## Crystals of space group P4/mmm, with calculated density of states near the Fermi level, formation energy and Fermi velocity

This entry recorded the density of states near the Fermi level, formation energy and Fermi velocity of 6 crystals of space group P4/mmm. All values were calculated at the r2SCAN level with the unnamed plane-wave code.

```
crystal   DOS within 0.2 eV of the Fermi level (states/eV per atom)  formation energy (eV/atom)  mean Fermi velocity (×10⁵ m/s)
Ta2CoCu                                                       0.879                      0.0913                            4.21
TaCo2Cu                                                       0.168                     -0.0234                            4.35
TiGa3                                                         0.599                     -0.1260                            4.92
TiNb2Al                                                       1.040                     -0.1360                            2.72
CdPtTeSe                                                      0.321                     -0.2757                            9.93
ZnPtTeSe                                                      0.283                     -0.2800                           10.98
```

The crystals with the higher formation energy generally had the lower Fermi velocity. The tendency did not hold for TaCo2Cu and TiNb2Al. With a higher formation energy (-0.0234 eV/atom against -0.1360 eV/atom), TaCo2Cu nevertheless had the higher Fermi velocity of the two (4.35 ×10⁵ m/s against 2.72 ×10⁵ m/s).